The values in the table are the bulk modulus and longitudinal speed of sound of 16 crystals of space group Cm, each calculated with SevenNet-l3i5+D3(BJ) in SevenNet 0.13.0.

| crystal | bulk modulus (GPa) | longitudinal speed of sound (km/s) |
|---|---|---|
| Hg3BiSbS2Cl8 | 29 | 2.777 |
| Mg4ZnCdTe6 | 40 | 3.546 |
| Mg3Zn2CdTe6 | 42 | 3.549 |
| Mg4TeSe3 | 44 | 4.326 |
| InCdAgSe3 | 49 | 3.369 |
| AlInSe3 | 51 | 3.856 |
| Mg7ZnTeSeS6 | 56 | 5.250 |
| Al2GaInSbAs3 | 60 | 4.450 |
| AlInS3 | 62 | 5.032 |
| SnSiO3 | 64 | 4.716 |
| AlInO3 | 113 | 5.871 |
| HfZn2SnO6 | 120 | 5.076 |
| MgZn4CdO6 | 127 | 5.647 |
| Y3AlGa2N6 | 133 | 6.074 |
| Sc2TaNbO8 | 161 | 6.785 |
| SiGe2Sn3N8 | 203 | 7.160 |

The longitudinal speed of sound and the bulk modulus tended to go up together in this table. A counterexample came from Mg7ZnTeSeS6 and SnSiO3: with 5.250 km/s the longitudinal speed of sound of Mg7ZnTeSeS6 was higher than the 4.716 km/s of SnSiO3, but its bulk modulus of 56 GPa was lower than 64 GPa. At one end of the range was SiGe2Sn3N8, with a longitudinal speed of sound of 7.160 km/s. At the other was Hg3BiSbS2Cl8, with 2.777 km/s. The mean longitudinal speed of sound was 5.619 km/s for the 5 crystals that contain oxygen and 4.490 km/s for the remainder.